# Calculated density and mean nearest-neighbour distance of crystals that contain rhodium

The 14 crystals that contain rhodium in the table are listed with their density and mean nearest-neighbour distance. These were obtained from calculations with LDA in SIESTA. Unlike the other columns, the mean atomic mass is fixed by the chemical formula.

```
crystal	structure	density (g/cm³)	mean atomic mass (u)	mean nearest-neighbour distance (Å)
ZnRh2O4	spinel	7.442	48	1.9896
CdRh2O4	spinel	7.740	55	2.0439
Co5Rh	C2/m	10.339	66	2.4103
Al4CoRh	P4/mmm	4.896	45	2.4420
Al3NiCuRh	Amm2	6.882	51	2.4879
Al4NiRhRu2	R-3m	7.823	59	2.5013
Al4CuRh	P4/mmm	4.712	46	2.5088
Al4AgRhRu2	R-3m	8.085	65	2.5382
AlRh	NiAs type	7.977	65	2.5474
NiRh2	Immm	11.923	88	2.5545
Ga2RhRu	Heusler	10.844	86	2.5752
Al3PtRhIr	P4mm	11.774	95	2.5809
BaRh2As2	I4/mmm	8.033	99	2.6235
RhRu3	Cu3Au type	12.748	102	2.6544
```

Crystals with a larger mean nearest-neighbour distance mostly have a higher mean atomic mass as well. Compare Al4CuRh with Co5Rh: the mean nearest-neighbour distance is 2.5088 Å and 2.4103 Å, so Al4CuRh has the larger mean nearest-neighbour distance. The mean atomic mass of Al4CuRh (46 u) is nevertheless lower than that of Co5Rh (66 u). The mean nearest-neighbour distance ranges from 1.9896 Å for ZnRh2O4 to 2.6544 Å for RhRu3.